We calculate the band gaps of 8 crystals of space group Pm with r2SCAN, using VASP 6.6.1, and collect the results in the table below. The crystal structures used here are relaxed beforehand with r2SCAN+rVV10. The column for mean atomic mass comes from the formula alone.

| crystal | band gap (eV) | mean atomic mass (u) |
|---|---|---|
| V3WTe7Se | 0.0 | 109.1 |
| Ta3WTe7S | 0.0 | 137.7 |
| Nb3WTe7S | 0.0 | 115.7 |
| CdSnTeSe | 0.0 | 109.4 |
| Ge3PbTe4 | 0.3 | 116.9 |
| Ge3PbSe4 | 0.9 | 92.6 |
| Ge3PbS4 | 1.1 | 69.2 |
| WMoO6 | 1.8 | 47.0 |

The series Ge3PbS4 1.1 eV, Ge3PbSe4 0.9 eV, Ge3PbTe4 0.3 eV replaces one element by the next one down its group, and the band gap drops each time. In most cases, a higher mean atomic mass goes together with a smaller band gap. One departure is seen for Ge3PbTe4, whose mean atomic mass of 116.9 u is higher than the 109.1 u of V3WTe7Se, while its band gap of 0.3 eV is larger than the 0.0 eV of V3WTe7Se. For the 5 crystals that contain tellurium, the mean band gap is 0.1 eV. For all others it is 1.3 eV.